Table of Poisson's ratio, elastic constant C44 and density for crystals that contain sulfur

Below are 9 crystals that contain sulfur. For each, the Poisson's ratio, elastic constant C44 and density are given. The values come from SevenNet-l3i5+D3(BJ) calculations in SevenNet.

```
crystal             Poisson's ratio  C44 (GPa)  density (g/cm³)
Mg7Se2S5 (I-4m2)               0.37         23              2.5
TiSnSe2S2 (P3m1)               0.30          8              4.9
Hf4SeS7 (P3m1)                 0.25         12              6.4
Sb2Te2S (R3m)                  0.35         29              6.3
Sn4SeS7 (P3m1)                 0.27          8              4.6
CSO (R3m)                      0.07          2              1.6
Mg2CdHg2S5 (I-4m2)             0.39         20              4.9
ScAlGa2S6 (R3)                 0.36         24              3.6
AlAgS2 (I-42d)                 0.41         12              4.0
```

Hf4SeS7 has the highest density in the table, 6.4 g/cm³. CSO has the lowest density, 1.6 g/cm³. The density does not predict the elastic constant C44 here. No clear tendency is visible. Compare Hf4SeS7 and Sb2Te2S. Density: 6.4 g/cm³ and 6.3 g/cm³. Elastic constant C44: 12 GPa and 29 GPa. Similar density, different elastic constant C44.